The surface energy and maximum atomic spin moment of 16 films with (110) faces were computed in GPAW 26.7.0 at the PBE level and are listed here.

```
crystal         crystal structure    film  surface energy (J/m²)  max. spin moment of an atom (μB)
MnCoSb(110)          half-Heusler   4.1 Å                    1.3                             3.256
Fe2CoNiB2(110)               Fmm2   3.6 Å                    2.3                             2.583
FeSbO4(110)                I4_1md   7.1 Å                    0.8                             2.585
TiAlCo2(110)               P4/mmm   8.3 Å                    1.8                             0.000
MnAlInCu(110)                P4mm   4.2 Å                    1.0                             3.284
CoNiSi(110)          half-Heusler   7.6 Å                    1.4                             0.880
Ti2CrN3(110)               I4/mmm   6.3 Å                    1.1                             2.645
Co2NiIr(110)                 Pmmm   4.2 Å                    2.0                             1.834
Fe3Co(110)                  Fm-3m   6.0 Å                    2.4                             2.738
AlFe(110)               CsCl type  16.3 Å                    1.9                             1.988
Fe(110)                       bcc   8.0 Å                    2.5                             2.536
AlCoNi(110)          half-Heusler   5.8 Å                    1.4                             1.326
CoAu(110)                  P4/mmm   5.9 Å                    1.8                             1.866
MnNi(110)                  P4/mmm   8.2 Å                    1.8                             3.646
ZrTiCu2(110)               P4/mmm   8.9 Å                    1.6                             0.236
CoCu2(110)               fluorite   7.8 Å                    1.1                             1.765
```

Of all entries, MnNi(110) reaches the largest maximum atomic spin moment (3.646 μB) and TiAlCo2(110) the smallest (0.000 μB). Across the table, the surface energy says little about the maximum atomic spin moment. Of the crystals listed, 3 contain manganese. Their mean maximum atomic spin moment is 3.395 μB, while that of the others is 1.768 μB.